Calculated density and volume per atom of crystals of space group Cmc2_1 that contain oxygen

Calculations with r2SCAN+D3(BJ) in the unnamed plane-wave code yield the density and volume per atom of 6 crystals of space group Cmc2_1 that contain oxygen, which the table collects. Mean atomic masses are given by the formula of each crystal and are not calculated results.

| crystal | density (g/cm³) | volume per atom (Å³) | mean atomic mass (u) |
|---|---|---|---|
| In2O3 | 7.48 | 12.3 | 55.5 |
| GaInO3 | 6.27 | 12.3 | 46.5 |
| Ge2As2O | 4.95 | 20.9 | 62.2 |
| AlGaO3 | 4.90 | 9.8 | 28.9 |
| Ge2N2O | 4.61 | 13.6 | 37.9 |
| AlHO2 | 3.16 | 7.9 | 15.0 |

The density ranges from 3.16 g/cm³ for AlHO2 to 7.48 g/cm³ for In2O3. A higher mean atomic mass is, for the most part, accompanied by a higher density.

Ge2As2O and In2O3 depart from this pattern. The mean atomic mass is higher for Ge2As2O (62.2 u) than for In2O3 (55.5 u), yet the density of Ge2As2O, at 4.95 g/cm³, is lower than the 7.48 g/cm³ found for In2O3. Although the atoms of Ge2As2O are heavier, it is the less dense of the two because they take up more room: 20.9 Å³ per atom against 12.3 Å³ for In2O3.